Notes on electron affinity and band gap of films with (010) faces that contain sulfur

I ran HSE06@PBE calculations in GPAW for 9 films with (010) faces that contain sulfur and collected their electron affinity and band gap in the table below. I did not relax the structures with the method used for these numbers. They were relaxed with PBEsol first.

<table>
<tr><th>crystal</th><th>crystal structure</th><th>film</th><th>electron affinity (eV)</th><th>band gap (eV)</th></tr>
<tr><td>BaCSNCl(010)</td><td>P2_1/m</td><td>11.4 Å</td><td>1.1</td><td>5.16</td></tr>
<tr><td>BaSn2PbS4(010)</td><td>–</td><td>12 Å, Pb at the surface</td><td>2.9</td><td>2.41</td></tr>
<tr><td>Zn3SeS2(010)</td><td>Imm2</td><td>11.6 Å</td><td>3.4</td><td>3.10</td></tr>
<tr><td>Zn2CdHgS4(010)</td><td>Cm</td><td>3.9 Å</td><td>3.4</td><td>3.45</td></tr>
<tr><td>Pb2TeS(010)</td><td>C2/m</td><td>17.6 Å</td><td>3.7</td><td>1.18</td></tr>
<tr><td>AlGa2InS6(010)</td><td>Cm</td><td>5.5 Å</td><td>4.0</td><td>2.73</td></tr>
<tr><td>GaAgSeS(010)</td><td>Cc</td><td>12.3 Å</td><td>4.1</td><td>2.34</td></tr>
<tr><td>MgCd3S4(010)</td><td>P2_1/m</td><td>7.6 Å</td><td>4.4</td><td>1.45</td></tr>
<tr><td>GaBSO2(010)</td><td>Ima2</td><td>13.5 Å</td><td>4.8</td><td>2.25</td></tr>
</table>

Of all entries, GaBSO2(010) comes out with the largest electron affinity (4.8 eV). The smallest electron affinity is that of BaCSNCl(010), at 1.1 eV. On the whole, the band gap is smaller where the electron affinity is larger. One pair that does not fit is GaAgSeS(010) (electron affinity 4.1 eV, band gap 2.34 eV) and Pb2TeS(010) (electron affinity 3.7 eV, band gap 1.18 eV). The electron affinity of GaAgSeS(010) is larger, and still its band gap is larger. Taking only the 3 crystals that contain gallium, I get a mean electron affinity of 4.3 eV, against 3.1 eV for all other entries.